## Crystals of three elements, calculated minimum direct gaps

The table lists the minimum direct gaps of 13 crystals of three elements, calculated with PBE+U in Quantum ESPRESSO. Before these calculations, the structures had been relaxed with PBE. Unlike the other columns, the mean atomic mass is not a result of the calculations but of the formula.

```
crystal             minimum direct gap (eV)  mean atomic mass (u)
Mg3Zn2O5 (C2/m)                         3.2                  28.4
HfSi2O6 (C2)                            5.3                  36.7
HfTi3O8 (Immm)                          2.3                  37.5
HfTi3O8 (P2)                            3.0                  37.5
Rb3TiF7 (P4/mbm)                        3.3                  39.8
CaCu2O2 (I4_1/amd)                      2.2                  39.8
La2Ti2O7 (Cmc2_1)                       3.3                  44.1
HfSiO4 (Cmmm)                           1.9                  45.1
Cd2SiO4 (I4/mmm)                        1.7                  45.3
Cu2GeO2 (C2/c)                          1.8                  46.3
Ti3Bi4O12 (I4/mmm)                      2.2                  61.7
Cu2PbO2 (C2/c)                          1.2                  73.3
Cd2TeSe (R3m)                           0.2                 107.8
```

Crystals with a larger minimum direct gap mostly have a lower mean atomic mass. This does not hold for La2Ti2O7 and HfTi3O8 (Immm). The minimum direct gap of La2Ti2O7, 3.3 eV, exceeds the 2.3 eV of HfTi3O8 (Immm), but the mean atomic mass of La2Ti2O7 is higher: 44.1 u against 37.5 u. Of all entries, HfSi2O6 has the largest minimum direct gap and Cd2TeSe the smallest: 5.3 eV and 0.2 eV.